# Density and volume per atom across crystals of space group Fm-3m

Here are 10 crystals of space group Fm-3m. We calculated their density and volume per atom with PBE, using VASP 6.6.1. Everything is calculated except the mean atomic mass. That one you read off the formula.

| crystal | density (g/cm³) | mean atomic mass (u) | volume per atom (Å³) |
|---|---|---|---|
| In3Cd | 7.01 | 114 | 27.1 |
| LiSb7 | 6.70 | 107 | 26.6 |
| Ca2TiAlC6N6 | 1.77 | 19 | 18.2 |
| Nb3Cr | 8.35 | 83 | 16.4 |
| VBe3 | 3.44 | 19 | 9.4 |
| NaB12 | 2.43 | 12 | 8.0 |
| Y3N | 4.99 | 70 | 23.4 |
| CuOsH6 | 5.63 | 32 | 9.6 |
| RuMo3 | 10.48 | 97 | 15.4 |
| Lu3Bi | 10.94 | 183 | 27.9 |

Now compare the mean atomic mass with the volume per atom. A higher mean atomic mass mostly comes with a larger volume per atom. The trend isn't perfect. Compare RuMo3 with Ca2TiAlC6N6. Mean atomic mass: 97 u and 19 u. Volume per atom: 15.4 Å³ and 18.2 Å³. So RuMo3 has the higher mean atomic mass, but its volume per atom is smaller. For the volume per atom, the two ends are Lu3Bi at 27.9 Å³ and NaB12 at 8.0 Å³.